### Computed minimum direct gap and surface energy of films with (100) faces

All values in the table come from PBE calculations in Quantum ESPRESSO 7.5, and they cover the minimum direct gap and surface energy of 6 films with (100) faces.

```
crystal         crystal structure    film  minimum direct gap (eV)  surface energy (J/m²)
LuTiClO3(100)                C2/m   9.5 Å                     2.59                  0.897
NbAlO4(100)                  C2/m   5.8 Å                     3.84                  0.545
Zn5TeSeS3(100)               Imm2   8.0 Å                     1.41                  0.300
SnSiO4(100)                Pmn2_1   6.0 Å                     1.30                  0.524
MgH2(100)                  rutile  13.5 Å                     3.68                  0.544
Pb3SeS2(100)                 Imm2   8.6 Å                     1.27                  0.211
```

Where the minimum direct gap is larger, the surface energy tends to be higher too. NbAlO4(100) doesn't follow this. Its minimum direct gap is larger than that of LuTiClO3(100) (3.84 eV against 2.59 eV), yet its surface energy, 0.545 J/m², is lower than the 0.897 J/m² of LuTiClO3(100).

Taking the 3 crystals that contain oxygen, the mean surface energy is 0.655 J/m², against 0.352 J/m² for the rest. LuTiClO3(100) has the highest surface energy in the table, at 0.897 J/m², and Pb3SeS2(100) the lowest, at 0.211 J/m².